## Computed formation energy, mean nearest-neighbour distance and density of states near the Fermi level for a set of crystals of two elements

Here you find 7 crystals of two elements with their formation energy, mean nearest-neighbour distance and density of states near the Fermi level, each calculated with r2SCAN+D3(BJ) in VASP.

```
crystal,structure,formation energy (eV/atom),mean nearest-neighbour distance (Å),DOS within 0.2 eV of the Fermi level (states/eV per atom)
GaSe,rock salt,-0.41,2.716,0.391
SnTe2,CdI2 type,-0.14,3.020,0.508
BiI,rock salt,0.15,3.331,0.819
MoO2,rutile,-2.07,1.995,0.204
GeC,WC type,1.62,2.226,0.346
PdBi2,I4/mmm,-0.16,2.961,0.413
BaGe2,CdI2 type,-0.62,2.834,0.099
```

The density of states near the Fermi level ranges from 0.099 states/eV per atom for BaGe2 up to 0.819 states/eV per atom for BiI. You can see a tendency for the mean nearest-neighbour distance to be larger where the density of states near the Fermi level is higher. GeC and BaGe2 go against the tendency. The density of states near the Fermi level of GeC is higher (0.346 states/eV per atom, compared with 0.099 states/eV per atom), and still its mean nearest-neighbour distance is smaller: 2.226 Å compared with 2.834 Å.